### Results for crystals of space group P3m1: volume per atom, effective hole mass, effective electron mass and band gap

For 10 crystals of space group P3m1 I calculated the volume per atom, effective hole mass, effective electron mass and band gap with rSCAN, using GPAW. The results are in the table.

| crystal | volume per atom (Å³) | hole mass (mₑ) | electron mass (mₑ) | band gap (eV) |
|---|---|---|---|---|
| HgZnTe2 | 31.9 | 0.1 | 0.046 | 0.452 |
| In3AsP2 | 26.5 | 0.1 | 0.047 | 0.587 |
| Al6SbAs2P3 | 22.6 | 0.3 | 0.371 | 0.674 |
| GaBSbP | 19.3 | 0.2 | 0.360 | 0.862 |
| B3Sb2As | 16.6 | 0.2 | 0.304 | 0.868 |
| B3AsP2 | 12.3 | 0.3 | 0.303 | 1.265 |
| Al2GaInN4 | 11.9 | 0.7 | 0.227 | 1.716 |
| AlGa3P4 | 20.5 | 0.3 | 0.297 | 1.771 |
| MgZnO2 | 11.8 | 1.0 | 0.299 | 2.132 |
| YAl2GaN4 | 12.4 | 0.8 | 0.275 | 2.660 |

The volume per atom ranged from 11.8 Å³ for MgZnO2 up to 31.9 Å³ for HgZnTe2. Crystals with a larger effective hole mass mostly had a smaller volume per atom. Al6SbAs2P3 and B3Sb2As did not fit this. The effective hole mass of Al6SbAs2P3 was larger (0.3 mₑ against 0.2 mₑ), but its volume per atom was larger, 22.6 Å³ against 16.6 Å³.